Calculated mean nearest-neighbour distance, density of states near the Fermi level and formation energy for crystals of space group P6_3/mmc

This file covers 12 crystals of space group P6_3/mmc. Their mean nearest-neighbour distance, density of states near the Fermi level and formation energy are results of calculations with LDA in the unnamed plane-wave code, not measured values. The column of mean atomic mass is computed from composition, not from the calculations.

| crystal | mean atomic mass (u) | mean nearest-neighbour distance (Å) | DOS within 0.2 eV of the Fermi level (states/eV per atom) | formation energy (eV/atom) |
|---|---|---|---|---|
| BaNbS3 | 65.28 | 2.64 | 0.32 | -1.674 |
| In3Ni | 100.79 | 2.55 | 0.48 | 0.096 |
| Mn3Sn | 70.88 | 2.44 | 1.42 | 0.179 |
| Os3Ge | 160.83 | 2.62 | 1.07 | 0.509 |
| Cr3Ge | 57.15 | 2.43 | 0.92 | 0.017 |
| Mo3Ge | 90.12 | 2.68 | 0.66 | -0.015 |
| CoRe3 | 154.39 | 2.63 | 0.88 | -0.102 |
| BaTaS3 | 82.89 | 2.63 | 0.28 | -1.684 |
| MnRuGe | 76.21 | 2.45 | 0.57 | -0.070 |
| MnPtGe | 107.55 | 2.52 | 0.69 | -0.177 |
| MoN | 54.98 | 2.13 | 0.37 | -0.802 |
| TaC | 96.48 | 2.11 | 0.40 | -0.453 |

The density of states near the Fermi level and the formation energy broadly increase together: where the density of states near the Fermi level is higher, the formation energy is usually higher. One case that departs from this is CoRe3, whose density of states near the Fermi level of 0.88 states/eV per atom exceeds the 0.48 states/eV per atom of In3Ni, while its formation energy of -0.102 eV/atom is lower than the 0.096 eV/atom of In3Ni. A further exception concerns MnPtGe and MnRuGe. MnPtGe has the higher density of states near the Fermi level (0.69 states/eV per atom against 0.57 states/eV per atom), yet its formation energy is lower (-0.177 eV/atom against -0.070 eV/atom). Mn3Sn shows the highest density of states near the Fermi level in the set, 1.42 states/eV per atom, while BaTaS3 shows the lowest, 0.28 states/eV per atom.